## Maximum zone-centre phonon frequency without LO shift and minimum optical phonon frequency for crystals that contain ruthenium

Below are the maximum zone-centre phonon frequency without LO shift and minimum optical phonon frequency of 12 crystals that contain ruthenium. All values were calculated at the PET-OMat-S level with UPET 0.3.1.

<table>
<tr><th>crystal</th><th>max. phonon at Γ, no LO shift (cm⁻¹)</th><th>min. optical phonon at Γ (cm⁻¹)</th></tr>
<tr><td>NiPdPtRu (Pmmm)</td><td>215.7</td><td>114.7</td></tr>
<tr><td>NiAgRu2 (P4/mmm)</td><td>234.1</td><td>66.9</td></tr>
<tr><td>MnRu3 (P4/mmm)</td><td>238.2</td><td>118.2</td></tr>
<tr><td>Ni2PtRuGe4 (Pm)</td><td>258.1</td><td>87.7</td></tr>
<tr><td>Cr3RuAs4 (P2/m)</td><td>271.3</td><td>-115.0</td></tr>
<tr><td>CoNiRu2 (P-6m2)</td><td>273.8</td><td>114.5</td></tr>
<tr><td>PtRuSiGe (P4mm)</td><td>312.1</td><td>96.2</td></tr>
<tr><td>Pd2RuMo3Si3 (P3m1)</td><td>319.9</td><td>48.0</td></tr>
<tr><td>Al6CoNiRu (Imm2)</td><td>335.7</td><td>83.9</td></tr>
<tr><td>Ta4Co6CuRu (Cm)</td><td>354.7</td><td>-60.0</td></tr>
<tr><td>TiRu2WN2 (P4mm)</td><td>636.2</td><td>-255.8</td></tr>
<tr><td>TiRu2CN2 (I4/mmm)</td><td>784.3</td><td>-313.3</td></tr>
</table>

TiRu2CN2 shows the lowest minimum optical phonon frequency (-313.3 cm⁻¹), and MnRu3 the highest (118.2 cm⁻¹). Crystals with a higher maximum zone-centre phonon frequency without LO shift tend to have a lower minimum optical phonon frequency, although the trend is not strict. One departure from the trend: CoNiRu2 has a higher maximum zone-centre phonon frequency without LO shift than NiAgRu2 (273.8 cm⁻¹ versus 234.1 cm⁻¹), while its minimum optical phonon frequency is higher (114.5 cm⁻¹ versus 66.9 cm⁻¹). Of the crystals listed, 5 contain nickel. Their mean minimum optical phonon frequency is 93.5 cm⁻¹, while the others have a mean of -68.8 cm⁻¹. Cr3RuAs4 and CoNiRu2 are practically equal in maximum zone-centre phonon frequency without LO shift (271.3 cm⁻¹, 273.8 cm⁻¹) yet differ clearly in minimum optical phonon frequency (-115.0 cm⁻¹, 114.5 cm⁻¹).

Please keep in mind that imaginary phonon frequencies are listed here as negative numbers. Where such a value appears, the structure is not stable in this form. Whether each of these crystals can be synthesised is not something these calculations reveal, and some of them exist only on paper.